For 14 antimony interstitials, the defect formation energy and maximum shift of a host atom were calculated with MACE-MPA-0 using MACE 0.3.16, and the results are collected in the following table.

```
crystal      crystal structure                             defect  defect formation energy (eV)  max. shift of a host atom (Å)
LiSbSe2                 P2_1/m  Sb interstitial, cell of 33 atoms                          0.49                            3.4
Li3Sb                 P6_3/mmc  Sb interstitial, cell of 25 atoms                          0.54                            2.3
ZrHf2Ni4Sb4              I-42m  Sb interstitial, cell of 34 atoms                          0.65                            0.2
AlGaIn2Sb4                  Pm  Sb interstitial, cell of 33 atoms                          2.01                            2.0
GaIn3Sb4                 P-43m  Sb interstitial, cell of 33 atoms                          2.26                            1.1
In4SbAs2P                   Pm  Sb interstitial, cell of 33 atoms                          2.31                            2.3
BaTaSbO6                  P312  Sb interstitial, cell of 28 atoms                          2.32                            2.1
Ga3Sb2As                  P3m1  Sb interstitial, cell of 25 atoms                          2.59                            1.6
Al5Sb3As2                I-4m2  Sb interstitial, cell of 31 atoms                          2.79                            1.4
SrSb2O6                  P-31m  Sb interstitial, cell of 28 atoms                          2.79                            2.0
Al5SbAs4                 I-4m2  Sb interstitial, cell of 31 atoms                          3.01                            1.6
Al4GaSb5                    Cm  Sb interstitial, cell of 31 atoms                          3.06                            2.2
Zr3Ni3Sb4                I-43d  Sb interstitial, cell of 41 atoms                          3.83                            0.9
Zr4GeSb7                    Pm  Sb interstitial, cell of 25 atoms                          4.41                            2.2
```

Judging from these values, maximum shift of a host atom and defect formation energy are not related in any evident manner.